## Crystals that contain boron: band gaps

The values of band gaps shown here for 10 crystals that contain boron were obtained from calculations with rSCAN, run in VASP 6.6.1. Structural relaxation was carried out in advance with PBE+D3(BJ), and the values were calculated for those structures. The mean atomic mass depends only on the formula of a crystal and is therefore not part of the calculated results.

| crystal | structure | mean atomic mass (u) | band gap (eV) |
|---|---|---|---|
| AlB3N4 | Imm2 | 14 | 2.82 |
| B4PN3 | Imm2 | 15 | 0.71 |
| AlBN2 | P-6m2 | 16 | 2.75 |
| BPO4 | I222 | 18 | 6.63 |
| AlBP2 | P-6m2 | 25 | 0.00 |
| B2AsN | Cmm2 | 28 | 0.34 |
| In2B4AsN5 | P3m1 | 35 | 0.00 |
| B2SbN | Cmm2 | 39 | 0.00 |
| AlBAs2 | P-6m2 | 47 | 0.00 |
| AuBSe2 | P3m1 | 91 | 0.00 |

On the whole, mean atomic mass and band gap move in opposite directions here: where the mean atomic mass is higher, the band gap is mostly smaller. The comparison of BPO4 with B4PN3 runs against the tendency: the mean atomic mass of BPO4 is higher (18 u against 15 u), whereas its band gap is larger (6.63 eV against 0.71 eV).